The table lists the density of states near the Fermi level and change in volume per atom of 8 point defects in crystals that contain silver. All values were calculated with PBEsol in VASP.

| crystal | crystal structure | defect | DOS within 0.4 eV of the Fermi level (states/eV per atom) | change in volume (%) |
|---|---|---|---|---|
| Ag5Pb2O6 | P-31m | 25% In | 0.077 | -2.287 |
| Lu2TlAg | Heusler | 25% Au | 0.719 | -0.284 |
| AlCu2Ag | Pm | 25% Au | 0.270 | 0.160 |
| Al2CoAg | P4/mmm | 12.5% Ni, −3% biaxial strain in the (001) plane | 0.409 | 0.519 |
| CuAgPt | P3m1 | 11.1% Au | 0.384 | 0.647 |
| AlAg4 | R-3m | 3.57% In | 0.290 | 1.000 |
| Cu3Ag | P4/mmm | 4.17% Au, −2% biaxial strain in the (001) plane | 0.283 | 1.206 |
| Al6Ag | C2/m | 16.7% Pb | 0.395 | 16.845 |

Compare the density of states near the Fermi level with the change in volume per atom. No clear pattern appears. The density of states near the Fermi level ranges from 0.077 states/eV per atom for Ag5Pb2O6 with 25% In to 0.719 states/eV per atom for Lu2TlAg with 25% Au.